Table of band gaps: crystals of space group C2/m

For this table we calculated the band gaps of 6 crystals of space group C2/m, using PBE as implemented in CP2K. We started from structures that had been relaxed with r2SCAN. The mean atomic mass column needs no calculation of its own, since the formula fixes it.

```
crystal,mean atomic mass (u),band gap (eV)
ZnCd5Te6,116.1,0.000
Hf5NbC6,88.1,0.000
Zr2NbAl9,43.2,0.000
Sc3InN4,38.2,0.719
Sc3GaN4,32.6,0.534
Sc3AlN4,27.2,0.307
```

Along Sc3AlN4 0.307 eV, Sc3GaN4 0.534 eV, Sc3InN4 0.719 eV, where one element descends its group, the band gap climbs steadily from one member to the next. On the whole, band gap and mean atomic mass move in opposite directions here: a larger band gap usually comes with a lower mean atomic mass. The trend does not hold for Sc3InN4 and Sc3AlN4. Sc3InN4 has a larger band gap than Sc3AlN4 (0.719 eV and 0.307 eV). Its mean atomic mass of 38.2 u is still higher than the 27.2 u of Sc3AlN4. The mean band gap is 0.520 eV for the 3 crystals that contain scandium and 0.000 eV for all the others.